### Distance to the site's neighbours and change in volume per atom in a set of point defects in crystals that contain nitrogen

For 6 point defects in crystals that contain nitrogen, I calculated distance to the site's neighbours and change in volume per atom with PBEsol in the unnamed plane-wave code, and the table collects them.

| crystal | crystal structure | defect | mean distance to neighbours (Å) | change in volume (%) |
|---|---|---|---|---|
| Th2BrN2Cl | P2_1/m | Te-doped, cell of 24 atoms | 3.5643 | 1.42 |
| Y3Sc4N7 | C2/m | 12.5% Ca | 2.4174 | 1.86 |
| Zr2TiN3 | P-3m1 | Ta-doped, cell of 24 atoms | 2.2006 | -1.12 |
| Cr2N | P-31m | O-doped, cell of 27 atoms | 1.9156 | 0.13 |
| Hf2CN | R-3m | 12.5% P | 2.4147 | 2.60 |
| Al3Ga2InN6 | Cm | Eu-doped, cell of 48 atoms | 2.2274 | 0.88 |

Crystals with a larger distance to the site's neighbours mostly have a larger change in volume per atom as well, though not in every case. An exception shows up with Te-doped Th2BrN2Cl, whose distance to the site's neighbours of 3.5643 Å is larger than that of Hf2CN with 12.5% P (2.4147 Å). Its change in volume per atom, 1.42 %, is nonetheless smaller than the 2.60 % of Hf2CN with 12.5% P. Hf2CN with 12.5% P has the largest change in volume per atom here (2.60 %), and Ta-doped Zr2TiN3 the smallest (-1.12 %).